### The substitution energy, change in volume per atom and maximum gap near the Fermi level of point defects in crystals that contain aluminium

For 9 point defects in crystals that contain aluminium, the table gives the substitution energy, change in volume per atom and maximum gap near the Fermi level as calculated with PBEsol in the unnamed plane-wave code.

```
crystal     crystal structure                      defect  substitution energy (eV)  change in volume (%)  max. gap near the Fermi level (eV)
Sc2Al2InN5                R3m  Zn-doped, cell of 40 atoms                     0.557                  -1.1                                 0.8
Al2InN3                    Cm   O-doped, cell of 36 atoms                    -1.701                   0.4                                 1.5
ZnAlNO                 Pca2_1  As-doped, cell of 32 atoms                     3.721                   5.0                                 1.4
Y3AlN4                   R-3m   O-doped, cell of 32 atoms                    -3.215                  -0.6                                 0.3
GaAlP2                 Pmc2_1  Ge-doped, cell of 32 atoms                     2.042                   0.8                                 1.1
Al4SbP3                    Cm  Si-doped, cell of 32 atoms                     2.064                   0.5                                 0.4
AlN                  wurtzite  Sb-doped, cell of 72 atoms                     6.502                   1.6                                 2.1
LiZrAlPd                F-43m  Na-doped, cell of 32 atoms                     1.605                   1.2                                 0.8
AlGa3In2N6               P3m1   P-doped, cell of 48 atoms                     1.803                   2.7                                 0.4
```

As a tendency, crystals whose substitution energy is higher also have a larger change in volume per atom. A counterexample is Si-doped Al4SbP3, whose substitution energy of 2.064 eV is higher than the 1.605 eV of Na-doped LiZrAlPd, while its change in volume per atom, 0.5 %, is smaller than the 1.2 % found for Na-doped LiZrAlPd. The change in volume per atom of As-doped ZnAlNO, 5.0 %, is the largest in the table, and that of Zn-doped Sc2Al2InN5, -1.1 %, is the smallest.